Formation energy and lattice parameter a in crystals of space group Pm that contain arsenic

We calculated the formation energy and lattice parameter a of 11 crystals of space group Pm that contain arsenic. The method was MACE-MPA-0+D3(BJ). The program was MACE. The results are collected in the table below.

| crystal | formation energy (eV/atom) | a (Å) |
|---|---|---|
| GaIn5As6 | −0.1925 | 7.42 |
| GaIn5As5P | −0.1973 | 7.38 |
| In7BAs2P6 | −0.0768 | 7.16 |
| Al3GaIn4As2P6 | −0.3036 | 7.00 |
| SbAs3Te4Se2 | −0.0948 | 6.96 |
| Al4Ga2As3P3 | −0.4481 | 6.80 |
| Ga4Sb2AsP | −0.2178 | 6.78 |
| Nb2SbAsO8 | −2.0842 | 6.38 |
| Ga2In2As3P | −0.2437 | 5.81 |
| Ga5InAs3P3 | −0.3258 | 5.64 |
| Al2Ga2As3P | −0.4054 | 5.63 |

- The formation energy is highest for In7BAs2P6. Its value is −0.0768 eV/atom. The formation energy is lowest for Nb2SbAsO8. Its value is −2.0842 eV/atom.
- A pattern appears when we sort by lattice parameter a. As the lattice parameter a becomes larger, the formation energy mostly becomes higher. Some crystals may break the pattern.
- Not every crystal follows this trend. Compare Al4Ga2As3P3 with Ga2In2As3P. Al4Ga2As3P3 has the larger lattice parameter a of the two, 6.80 Å against 5.81 Å. Yet its formation energy is lower, −0.4481 eV/atom against −0.2437 eV/atom.
- GaIn5As6 and In7BAs2P6 give a further exception. Look first at the lattice parameter a. GaIn5As6 has 7.42 Å, and In7BAs2P6 has 7.16 Å. Now look at the formation energy. GaIn5As6 has −0.1925 eV/atom, and In7BAs2P6 has −0.0768 eV/atom. So the formation energy of GaIn5As6 is lower, even though its lattice parameter a is larger.
- Some crystals contain antimony. There are 3 of them. On average, their formation energy is −0.7989 eV/atom. For the others, the average is −0.2742 eV/atom.